Minimum direct gap and volume per atom computed for crystals of three elements

This table contains calculated values of minimum direct gap and volume per atom for 9 crystals of three elements. The calculations used BLYP and were carried out in the unnamed plane-wave code.

| crystal | structure | minimum direct gap (eV) | volume per atom (Å³) |
|---|---|---|---|
| Al3As2P | Imm2 | 1.899 | 23.34 |
| LaAgO2 | P6_3/mmc | 2.891 | 20.52 |
| BaZrN2 | P4/nmm | 1.228 | 19.15 |
| GaPO4 | I-4 | 4.692 | 16.23 |
| Zn3CdO4 | Pm | 0.417 | 13.82 |
| ZrHf3O8 | P-42m | 4.473 | 11.85 |
| Hf3SnO8 | P-43m | 3.698 | 11.67 |
| BPO4 | I-4 | 7.262 | 11.33 |
| MgSiO3 | R-3 | 5.907 | 9.21 |

Of all entries, Al3As2P has the largest volume per atom, 23.34 Å³, and MgSiO3 the smallest, 9.21 Å³. Crystals with a larger volume per atom mostly have a smaller minimum direct gap. Compare LaAgO2 (volume per atom 20.52 Å³, minimum direct gap 2.891 eV) with Zn3CdO4 (volume per atom 13.82 Å³, minimum direct gap 0.417 eV). Here the crystal with the larger volume per atom has the larger minimum direct gap.